### Crystals of three elements: calculated effective electron mass, mean nearest-neighbour distance and effective hole mass

Below are calculated values of the effective electron mass, mean nearest-neighbour distance and effective hole mass for 20 crystals of three elements. The method is LDA, and the program is SIESTA. The mean atomic mass in the table was not calculated. It is taken from the formula.

```
crystal           electron mass (mₑ)  mean nearest-neighbour distance (Å)  mean atomic mass (u)  hole mass (mₑ)
Zn5HgTe6 (Pm)                  0.060                                2.640                   108           0.157
Zn2AsI (R3m)                   0.074                                2.458                    83           0.116
ZnHgS2 (Cm)                    0.084                                2.382                    83           0.239
MgHg2S3 (Pmn2_1)               0.084                                2.465                    87           0.396
Cd4SeS3 (Pm)                   0.103                                2.498                    78           0.280
Cd6SeS5 (P3m1)                 0.104                                2.506                    76           0.338
MgCdTe2 (P3m1)                 0.109                                2.780                    98           0.289
Al2PN (P-6m2)                  0.130                                2.110                    25           1.117
NaCuS (P4/nmm)                 0.137                                2.525                    40           0.371
CdZnS2 (P-4m2)                 0.142                                2.368                    60           0.317
CuAgBr2 (P3m1)                 0.154                                2.446                    83           0.527
ZnGeN2 (Pna2_1)                0.194                                1.894                    42           0.493
LiAlSe2 (Pna2_1)               0.240                                2.406                    48           0.567
SnSeS (P3m1)                   0.260                                2.652                    77           0.511
Mg3CdO4 (Cm)                   0.294                                2.050                    31           2.241
TaAsO4 (Cmmm)                  0.317                                1.988                    53           1.729
Sr3SeS2 (P-3m1)                0.364                                2.986                    68           0.470
Ca2MgS3 (P-3m1)                0.403                                2.697                    33           0.475
Ca2SiO4 (I4/mmm)               0.586                                1.918                    25           1.095
Li8PtO6 (R-3)                  3.146                                1.894                    23           2.341
```

- The effective hole mass and the effective electron mass tend to rise together. Where the effective hole mass is larger, the effective electron mass is mostly larger too.
- Compare Al2PN with Sr3SeS2. The effective hole mass is larger for Al2PN (1.117 mₑ) than for Sr3SeS2 (0.470 mₑ). Still, the effective electron mass of Al2PN is smaller, at 0.130 mₑ against 0.364 mₑ.
- The mean effective electron mass is 1.086 mₑ for the 4 crystals that contain oxygen. It is 0.165 mₑ for the remaining crystals.
- The effective electron mass ranges from 0.060 mₑ for Zn5HgTe6 to 3.146 mₑ for Li8PtO6.